Density and mean nearest-neighbour distance of crystals of four elements, computed values

Listed here are 11 crystals of four elements together with their density and mean nearest-neighbour distance, which were computed with rev-vdW-DF2 using CP2K.

| crystal | structure | density (g/cm³) | mean nearest-neighbour distance (Å) |
|---|---|---|---|
| ZrHf4C4N | Imm2 | 11.6 | 2.2874 |
| Ta2Ru3MoSi3 | Amm2 | 10.8 | 2.4997 |
| Ti2PdPtGe2 | P-4m2 | 8.5 | 2.5802 |
| InGe2BiTe5 | R3m | 6.4 | 2.9676 |
| ZrPtP2Br2 | Pm | 6.3 | 2.5384 |
| Ba2ZrTiO6 | P4/mmm | 6.0 | 2.1955 |
| ScGeSbSe4 | I-4m2 | 5.1 | 2.7531 |
| CdGeAsP | R3m | 4.7 | 2.4943 |
| LiZnPTe4 | I-4 | 4.6 | 2.5786 |
| ZrHfBr3Cl3 | P-62m | 4.5 | 2.5827 |
| B6AsP2N3 | P31m | 3.7 | 1.7122 |

No consistent pattern links the density to the mean nearest-neighbour distance among the crystals listed. The mean nearest-neighbour distance is largest for InGe2BiTe5, at 2.9676 Å, and smallest for B6AsP2N3, at 1.7122 Å.